**Tabulated ionisation energy, electron affinity and minimum direct gap for films with (100) faces**

In the table that follows, 8 films with (100) faces are listed together with their ionisation energy, electron affinity and minimum direct gap, as calculated with PBE in PySCF. All calculations were performed on structures that had been relaxed with PBEsol beforehand.

| crystal | crystal structure | film | ionisation energy (eV) | electron affinity (eV) | minimum direct gap (eV) |
|---|---|---|---|---|---|
| In2PN(100) | Pmn2_1 | 7.6 Å | 5.3 | 4.380 | 0.956 |
| In3As2P(100) | Imm2 | 8.5 Å | 4.9 | 3.892 | 1.040 |
| Bi2Se3(100) | Pnma | 11.7 Å | 5.3 | 4.369 | 1.052 |
| In3SbP2(100) | Imm2 | 8.6 Å | 5.0 | 3.858 | 1.186 |
| Al4BSb5(100) | Imm2 | 4.2 Å | 5.1 | 3.814 | 1.307 |
| Pb3TeSeS(100) | I4mm | 4.4 Å | 4.8 | 3.488 | 1.393 |
| Al3In2As5(100) | I-4m2 | 8.3 Å | 5.0 | 3.964 | 1.402 |
| KLiZnS2(100) | I-4m2 | 3.9 Å | 4.9 | 2.183 | 2.672 |

A tendency is seen for the electron affinity to decrease as the minimum direct gap increases: crystals with a larger minimum direct gap mostly show a smaller electron affinity. Comparison of Al3In2As5(100) with In3SbP2(100) shows a departure from this pattern. The minimum direct gap of Al3In2As5(100) is larger (1.402 eV compared with 1.186 eV), whereas its electron affinity is larger (3.964 eV compared with 3.858 eV). Among the crystals listed, KLiZnS2(100) has the largest minimum direct gap, at 2.672 eV, whereas the smallest minimum direct gap, 0.956 eV, belongs to In2PN(100). When the 3 crystals that contain phosphorus are taken separately, their minimum direct gaps average 1.061 eV. The other crystals average 1.565 eV.